**Films that contain iron: calculated maximum atomic spin moment and density of states near the Fermi level**

Calculations with PBE, run in Quantum ESPRESSO 7.5, gave the maximum atomic spin moment and density of states near the Fermi level of 13 films that contain iron, which are listed in the table.

| crystal | crystal structure | film | max. spin moment of an atom (μB) | DOS within 0.2 eV of the Fermi level (states/eV per atom) |
|---|---|---|---|---|
| FeRu(0001) | – | 9 Å, Fe at the surface | 2.678 | 1.521 |
| FeCoNi(100) | I4mm | 5.0 Å | 2.887 | 1.278 |
| AlFe(110) | – | 8 Å, Al at the surface | 2.212 | 0.913 |
| Fe4Ni(010) | Fmmm | 6.0 Å | 2.858 | 0.949 |
| Fe3Pt(111) | – | 9 Å, Fe at the surface | 2.901 | 1.201 |
| Fe2Co(100) | Fmmm | 4.3 Å | 2.954 | 1.343 |
| Fe2CoNi3(100) | C2 | 8.1 Å | 2.861 | 1.026 |
| Fe2Co2Ni(001) | C2/m | 16.4 Å | 2.905 | 1.037 |
| Mn2Fe3B5(010) | – | 7 Å, Mn at the surface | 2.450 | 0.691 |
| FeNi2Pt(11-20) | P-6m2 | 6.6 Å | 3.024 | 1.111 |
| TiFe2Mo(110) | P4/mmm | 6.3 Å | 1.297 | 0.911 |
| Mn3FeB4(001) | – | 8 Å, Fe at the surface | 2.066 | 0.646 |
| Ti2Fe3Co5(010) | – | 10 Å, Ti at the surface | 2.677 | 0.981 |

Crystals with a higher density of states near the Fermi level mostly had a larger maximum atomic spin moment as well. FeRu(0001) did not follow this tendency. Its density of states near the Fermi level was higher than that of Fe2Co2Ni(001) (1.521 states/eV per atom against 1.037 states/eV per atom), yet its maximum atomic spin moment was smaller, at 2.678 μB against 2.905 μB. Splitting the table gave a mean maximum atomic spin moment of 2.907 μB for the 5 crystals that contain nickel and of 2.404 μB for the rest.